## Computed net spin moments per atom for a set of crystals that contain silicon

This section reports the net spin moments per atom of 20 crystals that contain silicon. The values were calculated with VASP, using r2SCAN. These calculations start from structures relaxed with a different method, PBEsol. Mean atomic masses were derived from the formulas and are not outputs of the calculations.

| crystal | structure | net moment per atom (μB) | mean atomic mass (u) |
|---|---|---|---|
| Gd2SiGe | Amm2 | 3.75 | 103.8 |
| LaCoPtSi2 | I-4m2 | 0.25 | 89.8 |
| Mn2AuSi | P4/mmm | 0.00 | 83.7 |
| SrEuSiGe3 | Imm2 | 1.14 | 80.9 |
| PdRuSi | P-62m | 0.19 | 78.5 |
| LaCeCo2Si2 | P4mm | 0.26 | 75.5 |
| LiTbSi | half-Heusler | 2.01 | 64.7 |
| MnCoRuSi | F-43m | 1.01 | 60.8 |
| GdYSi4 | I-4m2 | 1.16 | 59.7 |
| Co4SiGe | Pmc2_1 | 0.52 | 56.1 |
| Ti3Co3SiGe2 | P-62m | 0.12 | 54.9 |
| Fe3Co3Si2 | R3m | 1.38 | 50.1 |
| MnFe2Si | Heusler | 0.75 | 48.7 |
| Co2Si | I4/mmm | 0.65 | 48.7 |
| Co2Si | Pnma | 0.49 | 48.7 |
| CoNiSi | Amm2 | 0.33 | 48.6 |
| La2NiSiO6 | P4/mmm | 0.17 | 46.1 |
| MnSi | P2_13 | 0.98 | 41.5 |
| TiMnSi2 | P2_1 | 0.27 | 39.7 |
| Mg3NiSi2O8 | Pmc2_1 | 0.14 | 22.6 |

Of the crystals listed, Gd2SiGe has the largest net spin moment per atom, 3.75 μB, and Mn2AuSi has the smallest net spin moment per atom, 0.00 μB. Within this set, the net spin moment per atom cannot be inferred from the mean atomic mass in any clear way.